## Crystals of space group Pm-3m that contain oxygen compared by density of states near the Fermi level, formation energy, bulk modulus and lattice parameter a

Here are 8 crystals of space group Pm-3m that contain oxygen, each with its density of states near the Fermi level, formation energy, bulk modulus and lattice parameter a as calculated by HSE06. The calculations were run in the unnamed code.

| crystal | DOS within 0.2 eV of the Fermi level (states/eV per atom) | formation energy (eV/atom) | bulk modulus (GPa) | a (Å) |
|---|---|---|---|---|
| Ba3GaO | 0.9 | −1.1673 | 34.1 | 5.440 |
| La3ScO | 0.8 | −1.1547 | 57.4 | 5.129 |
| Ca3GaO | 0.5 | −1.3880 | 52.9 | 4.797 |
| MgSc3O | 0.4 | −1.2624 | 90.9 | 4.476 |
| Y3InO | 0.5 | −1.5037 | 85.6 | 4.766 |
| Y3MgO | 0.4 | −1.2510 | 73.3 | 4.833 |
| Sc3ZnO | 0.4 | −1.4467 | 107.1 | 4.354 |
| Y3GaO | 0.5 | −1.4722 | 89.4 | 4.685 |

There is a general tendency in the table for a higher formation energy to go along with a larger lattice parameter a. The tendency does not hold everywhere. Compared with Y3InO, MgSc3O has a higher formation energy (−1.2624 eV/atom against −1.5037 eV/atom) but a smaller lattice parameter a (4.476 Å against 4.766 Å). The formation energy ranges from −1.5037 eV/atom for Y3InO up to −1.1547 eV/atom for La3ScO.